## Minimum direct gap, ionisation energy and electron affinity across sheets that contain selenium, calculated values

This memo covers 12 sheets that contain selenium. For each one the table gives the minimum direct gap, ionisation energy and electron affinity, calculated with LDA in PySCF. Structural relaxation was done separately, with rev-vdW-DF2, before the calculations reported here.

\begin{tabular}{lrrrr}
\hline
crystal & form & minimum direct gap (eV) & ionisation energy (eV) & electron affinity (eV) \\
\hline
PtSn3Se8 & single layer & 0.933 & 6.05 & 5.2 \\
PtSnSe2S2 & single layer & 1.257 & 5.57 & 4.8 \\
Ge2Sb2Se5 & single layer & 0.709 & 5.39 & 4.8 \\
MoSe2 & turned 180°, Se over Mo & 1.493 & 5.22 & 4.1 \\
PdPtSe2S2 & 2 layers & 1.073 & 5.13 & 4.3 \\
WSe2 & turned 180°, Se over a hollow & 1.635 & 5.10 & 3.6 \\
Ge2SeS & single layer & 1.308 & 5.09 & 3.9 \\
Sb4Te3Se3 & single layer & 0.863 & 5.07 & 4.6 \\
GeSe & 5 layers & 0.772 & 4.94 & 4.2 \\
Sn2SeS & single layer & 1.143 & 4.82 & 3.8 \\
PbSe & 2 layers & 0.960 & 4.75 & 3.8 \\
Ge2TeSe & single layer & 0.652 & 4.43 & 3.9 \\
\hline
\end{tabular}

In general, a larger electron affinity goes with a higher ionisation energy in this set, with some exceptions. One exception is Ge2TeSe: its electron affinity is larger than that of WSe2 (3.9 eV against 3.6 eV), yet its ionisation energy is lower (4.43 eV against 5.10 eV).

Mean electron affinity: 4.8 eV for the 3 crystals that contain platinum, 4.1 eV for the others. The electron affinity ranges from 3.6 eV for WSe2 to 5.2 eV for PtSn3Se8.